Crystals of space group P-43m and their band gaps

For 12 crystals of space group P-43m, we calculated the band gaps with r2SCAN as implemented in GPAW 26.7.0. Structural relaxation was carried out earlier with a separate method, PBEsol. The mean atomic mass in the table is not a result of the calculations. It follows directly from the chemical formula.

| crystal | band gap (eV) | mean atomic mass (u) |
|---|---|---|
| Zn4Se3S | 2.082 | 66.3 |
| HfTlCu3Se4 | 1.956 | 98.8 |
| AlGa3P4 | 1.904 | 45.0 |
| Al3BP4 | 1.316 | 27.0 |
| Zr4Co4BiSb3 | 1.199 | 97.9 |
| Si5Sn3 | 0.717 | 62.1 |
| BeHg3Te4 | 0.655 | 140.1 |
| Al3SbAs4 | 0.000 | 62.8 |
| Ge5Sn3 | 0.000 | 89.9 |
| Ge5C3 | 0.000 | 49.9 |
| Ti3SiGe4 | 0.000 | 57.8 |
| Si4GeC3 | 0.000 | 27.6 |

The band gap does not follow the mean atomic mass in any clear way here. For the 4 crystals that contain germanium, the mean band gap is 0.000 eV. The remaining crystals average 1.229 eV.